Single layers: calculated electron affinity and ionisation energy

For 9 single layers, the electron affinity and ionisation energy were calculated with VASP 6.6.1 at the rSCAN level. The results are given in the table. The calculations were based on structures relaxed in advance with PBEsol.

```
crystal    electron affinity (eV)  ionisation energy (eV)
CrFeBr6                     6.010                    7.03
SnO2                        5.448                    8.84
GeSnO4                      5.386                    8.93
ZnSnI2Br4                   5.077                    6.94
WMo2Se2S4                   4.003                    5.85
As2S3                       3.804                    6.06
GaTe                        3.782                    5.54
WMoSe4                      3.777                    5.44
GaSe                        3.709                    6.13
```

The ionisation energy and the electron affinity are found to rise together in most cases. A departure from this tendency is seen for GeSnO4 and CrFeBr6. Although the ionisation energy of GeSnO4 (8.93 eV) is higher than that of CrFeBr6 (7.03 eV), its electron affinity is smaller, at 5.386 eV against 6.010 eV. Averaged over the 3 crystals that contain tin, the ionisation energy is 8.24 eV. For the remaining crystals, the average is 6.01 eV.